Comparing densities of states near the Fermi level across crystals of space group P4/mmm

The table gives calculated densities of states near the Fermi level for 8 crystals of space group P4/mmm. The calculations were done in SIESTA at the BLYP level. The structures we used were relaxed beforehand with a different method, PBE. Only the mean atomic mass is not a calculated result here. It follows from the formula alone.

| crystal | DOS within 0.2 eV of the Fermi level (states/eV per atom) | mean atomic mass (u) |
|---|---|---|
| Ba2NbAsO6 | 0.1 | 54 |
| MnFeNi6 | 0.7 | 58 |
| MnFeCo6 | 1.5 | 58 |
| NiRu | 1.4 | 80 |
| HfNiGe5 | 0.6 | 86 |
| MnFePd6 | 0.7 | 94 |
| HfTaC2 | 0.3 | 96 |
| MnFePt6 | 0.8 | 160 |

For these crystals, the density of states near the Fermi level does not follow the mean atomic mass in any obvious way.